Calculated values (SevenNet-0, SevenNet) of the formation energy and elastic constant C44 for 6 crystals of three elements follow.

| crystal | structure | formation energy (eV/atom) | C44 (GPa) |
|---|---|---|---|
| CoRuSn8 | I-4c2 | -0.1186 | 10 |
| Si4GeC5 | R3m | -0.1398 | 101 |
| Al2PN | P3m1 | -0.7336 | 40 |
| TaNbN2 | P3m1 | -0.7919 | 27 |
| LiAgF2 | P4/mmm | -1.7802 | 14 |
| Y3GaO6 | R3 | -3.0784 | 60 |

Here elastic constant C44 and formation energy vary without a clear connection. Formation energy ranges from -3.0784 eV/atom for Y3GaO6 to -0.1186 eV/atom for CoRuSn8.